Crystals that contain oxygen and their minimum direct gaps

For this table we took 11 crystals that contain oxygen and ran RPBE calculations in GPAW to get their minimum direct gaps. The structures we used had already been relaxed with PBE, a different method from the one used here. We did not compute the mean atomic mass. We just read it off the chemical formula.

| crystal | minimum direct gap (eV) | mean atomic mass (u) |
|---|---|---|
| LiTaO3 (Cmcm) | 3.802 | 47.2 |
| YNbO4 (P2_1) | 3.142 | 41.0 |
| ZnGa2O4 (spinel) | 2.517 | 38.4 |
| K2NaNb3O9 (P3m1) | 2.651 | 34.9 |
| Li2CO3 (C2/c) | 5.338 | 12.3 |
| Lu2Si2O7 (C2/m) | 5.017 | 47.1 |
| LuNbO4 (Pmc2_1) | 2.941 | 55.3 |
| LiNbO3 (R3c) | 3.569 | 29.6 |
| GeSn3O8 (I-42m) | 0.911 | 46.4 |
| YTaO4 (P2/c) | 4.428 | 55.6 |
| K2TaNbO6 (P4/mmm) | 1.845 | 44.8 |

For minimum direct gap, the range ran from 0.911 eV for GeSn3O8 up to 5.338 eV for Li2CO3. The mean atomic masses and minimum direct gaps in the table did not line up in any clear way. We grouped together the 3 crystals that contain lithium. Their minimum direct gap averaged 4.236 eV, while the other crystals averaged 2.931 eV. With almost equal mean atomic masses (47.1 u for Lu2Si2O7, 46.4 u for GeSn3O8), the two still differed clearly in minimum direct gap, 5.017 eV against 0.911 eV.